The following table collects the calculated formation energy and volume per atom of 8 crystals that contain zinc. The calculations were carried out in VASP 6.6.1 at the MS1 level. Mean atomic masses are included for reference. They are fixed by the formula and are not calculated quantities.

```
crystal                formation energy (eV/atom)  mean atomic mass (u)  volume per atom (Å³)
ZnCd3S4 (I-42m)                             -0.67                  66.4                  24.2
MgZn3S4 (P3m1)                              -0.98                  43.6                  20.6
BaZnO2 (Cmcm)                               -2.10                  58.7                  15.7
MgZn3Se4 (P3m1)                             -0.84                  67.0                  23.9
TiZnN2 (I-42d)                              -0.85                  35.3                  12.1
SrZnO2 (Cmcm)                               -2.14                  46.2                  14.1
Zn2Be3CdTe3Se3 (P31m)                       -0.57                  74.2                  23.6
BaSrZn2O4 (Amm2)                            -2.12                  52.5                  14.9
```

A larger volume per atom goes, as a rule, with a higher mean atomic mass. Of ZnCd3S4 and Zn2Be3CdTe3Se3, it is ZnCd3S4 that has the larger volume per atom (24.2 Å³, against 23.6 Å³ for Zn2Be3CdTe3Se3). Its mean atomic mass, however, is lower: 66.4 u against 74.2 u. Averaged over the 3 crystals that contain oxygen, the volume per atom is 14.9 Å³, compared with 20.9 Å³ for the others. The largest volume per atom in the table belongs to ZnCd3S4, with 24.2 Å³, and the smallest to TiZnN2, with 12.1 Å³.